### Values of entropy at 298 K, shear modulus, density and c-axis thermal expansion coefficient at 300 K for crystals of space group P3m1

For 9 crystals of space group P3m1, the entropy at 298 K, shear modulus, density and c-axis thermal expansion coefficient at 300 K were computed with PBEsol using VASP, and the results are given in the table.

| crystal | entropy at 298 K (J/(K·mol of atoms)) | shear modulus (GPa) | density (g/cm³) | c-axis thermal expansion coefficient at 300 K (×10⁻⁶/K) |
|---|---|---|---|---|
| CaAlSiH | 20.8 | 40.89 | 2.38 | 29 |
| SrGaGeH | 28.6 | 42.48 | 5.16 | 23 |
| AlIn2As3 | 35.5 | 30.16 | 5.06 | 5 |
| Al2GaAs3 | 29.6 | 40.62 | 4.22 | 4 |
| AlGa3P4 | 25.2 | 49.95 | 3.70 | 4 |
| Si2Sn | 27.7 | 41.38 | 3.95 | 3 |
| Ga2InN3 | 18.9 | 79.67 | 6.45 | 3 |
| Al2InN3 | 14.7 | 85.22 | 4.84 | 3 |
| Al4AsP3 | 23.1 | 42.44 | 2.72 | 3 |

Across the table, the shear modulus is usually lower where the entropy at 298 K is higher. Against this tendency, the shear modulus of SrGaGeH is higher than that of CaAlSiH, 42.48 GPa as opposed to 40.89 GPa, even though SrGaGeH has the higher entropy at 298 K of the two (28.6 J/(K·mol of atoms) as opposed to 20.8 J/(K·mol of atoms)). At 85.22 GPa, Al2InN3 has the highest shear modulus in the table, and AlIn2As3, at 30.16 GPa, has the lowest.